The table lists the elastic constant C44, shear modulus, lattice parameter c and elastic constant C11 of 10 crystals with the rutile structure. All values were calculated with MACE-MPA-0 in MACE.

| crystal | C44 (GPa) | shear modulus (GPa) | c (Å) | C11 (GPa) |
|---|---|---|---|---|
| MgF2 | 54.83 | 52 | 3.10 | 120.60 |
| NbO2 | 69.69 | 73 | 2.95 | 298.70 |
| RuO2 | 82.88 | 71 | 3.11 | 261.28 |
| SnO2 | 86.02 | 85 | 3.23 | 218.82 |
| IrO2 | 99.92 | 81 | 3.20 | 288.21 |
| HfO2 | 108.33 | 103 | 3.22 | 265.30 |
| TiO2 | 108.96 | 104 | 2.97 | 248.01 |
| Ti2N | 125.34 | 114 | 3.02 | 303.75 |
| GeO2 | 138.59 | 130 | 2.91 | 275.32 |
| SiO2 | 226.59 | 202 | 2.70 | 410.22 |

In most pairs of crystals, the one with the higher shear modulus also has the higher elastic constant C44. NbO2 does not fit this pattern when set beside RuO2. Its shear modulus is higher, 73 GPa against 71 GPa. Its elastic constant C44 is lower, 69.69 GPa against 82.88 GPa. No crystal in the table exceeds the shear modulus of SiO2, which is 202 GPa. None falls below that of MgF2, which is 52 GPa. The shear modulus decreases at every step of the series SiO2 202 GPa, GeO2 130 GPa, SnO2 85 GPa. Only one element is replaced, each time by the next one down its group.